This page collects calculated net spin moments per atom for 10 crystals of three elements. The calculations used r2SCAN+rVV10 in VASP 6.6.1. All calculations start from structures relaxed with PBEsol. Mean atomic masses were not calculated. They were taken from the formulas.

```
crystal   structure  net moment per atom (μB)  mean atomic mass (u)
Na2FeO3      Cmc2_1                      0.00                  25.0
FeNi3B2        Fmm2                      0.48                  42.3
LaGdB12       Fm-3m                      0.49                  30.4
Li2VSe2       P-4m2                      0.60                  44.6
FeWO4          P2/c                      0.67                  50.6
NbCr4N5        Immm                      1.06                  37.1
Fe3NiB2        Fmm2                      1.20                  41.3
LiFe6Ge4       R-3m                      1.22                  57.5
Co6NiPd        Pmm2                      1.50                  64.8
Fe9Ni2Pt     P4/mmm                      2.28                  67.9
```

In this table, net spin moment per atom and mean atomic mass tend to rise together. NbCr4N5 and FeNi3B2 go against this tendency. NbCr4N5 has the larger net spin moment per atom (1.06 μB against 0.48 μB), but its mean atomic mass is lower (37.1 u against 42.3 u). The 4 crystals that contain nickel have a mean net spin moment per atom of 1.36 μB. The others average 0.67 μB.